**Outward shift of the neighbours, gap between filled and empty levels and maximum shift of a host atom of point defects in crystals that contain nitrogen**

Below are 11 point defects in crystals that contain nitrogen. For each, the outward shift of the neighbours, gap between filled and empty levels and maximum shift of a host atom are given. The values come from PBE calculations in VASP.

```
crystal     crystal structure                                                                                       defect  mean outward shift of neighbours (Å)  gap between filled and empty levels (eV)  max. shift of a host atom (Å)
AlBN2                       –                                                    B-on-Al antisite, sheet, cell of 32 atoms                                -0.244                                       3.3                            0.3
Ge3Sn3N8                  P-6                                                          Ge-on-Sn antisite, cell of 28 atoms                                -0.157                                       0.6                            0.3
Al2GaIn3N6                 Cm                                            Ga-on-In antisite (site 1 of 3), cell of 36 atoms                                -0.150                                       0.8                            0.2
Al3GaP2N2                  Pm                                                   P vacancy (next to 4 Al), cell of 31 atoms                                -0.095                                       0.0                            0.3
Y2ScInN4                  R3m                Sc-on-In antisite, −3.6% biaxial strain in the (0001) plane, cell of 32 atoms                                -0.047                                       0.5                            0.1
MgSnN2                   P3m1  N vacancy (next to 1 Mg and 3 Sn), −2% biaxial strain in the (0001) plane, cell of 35 atoms                                -0.025                                       0.0                            0.1
TaNb5N6                  Pmm2                                            Ta-on-Nb antisite (site 1 of 3), cell of 24 atoms                                -0.009                                       0.0                            0.0
AlBPN                    P3m1                          N vacancy, −1% biaxial strain in the (0001) plane, cell of 35 atoms                                -0.003                                       0.0                            0.1
YAl2GaN4                 P3m1                                          N vacancy (next to 3 Al and 1 Ga), cell of 31 atoms                                 0.013                                       0.0                            0.2
YAlIn2N4                 P3m1         N vacancy (next to 1 Al), +1.5% biaxial strain in the (0001) plane, cell of 31 atoms                                 0.024                                       0.0                            0.1
Al3Ga2InN6                 Cm                                                   Al vacancy (site 2 of 3), cell of 23 atoms                                 0.210                                       0.0                            0.2
```

As a rule, the gap between filled and empty levels is smaller where the outward shift of the neighbours is larger. The rule is not strict. Not every pair fits. For the Ga-on-In antisite in Al2GaIn3N6 the outward shift of the neighbours is -0.150 Å and the gap between filled and empty levels is 0.8 eV. For the Ge-on-Sn antisite in Ge3Sn3N8 they are -0.157 Å and 0.6 eV. The gap between filled and empty levels of the Ga-on-In antisite in Al2GaIn3N6 is larger, although its outward shift of the neighbours is larger. The largest outward shift of the neighbours belongs to the Al vacancy in Al3Ga2InN6, at 0.210 Å. The smallest outward shift of the neighbours belongs to the B-on-Al antisite in AlBN2, at -0.244 Å.